Band gap and density in a set of crystals of space group Cmcm that contain silver

This table covers 11 crystals of space group Cmcm that contain silver. For each crystal it gives the band gap and density. The values come from calculations with r2SCAN, run in GPAW.

```json
[
  {"crystal": "Cu2AgBr3", "band gap (eV)": 1.04, "density (g/cm³)": 5.080},
  {"crystal": "CaAg", "band gap (eV)": 0.00, "density (g/cm³)": 4.577},
  {"crystal": "Ag2S", "band gap (eV)": 1.56, "density (g/cm³)": 6.742},
  {"crystal": "LiAg", "band gap (eV)": 0.00, "density (g/cm³)": 5.664},
  {"crystal": "AgCl", "band gap (eV)": 0.97, "density (g/cm³)": 5.849},
  {"crystal": "CuAgSe", "band gap (eV)": 0.15, "density (g/cm³)": 6.877},
  {"crystal": "CuAgS", "band gap (eV)": 0.42, "density (g/cm³)": 6.102},
  {"crystal": "LiAgPdH2", "band gap (eV)": 0.00, "density (g/cm³)": 6.837},
  {"crystal": "Ag2Te", "band gap (eV)": 0.53, "density (g/cm³)": 7.150},
  {"crystal": "MgAg", "band gap (eV)": 0.00, "density (g/cm³)": 5.850},
  {"crystal": "YAg", "band gap (eV)": 0.00, "density (g/cm³)": 6.646}
]
```

The density does not follow the band gap in any clear way here.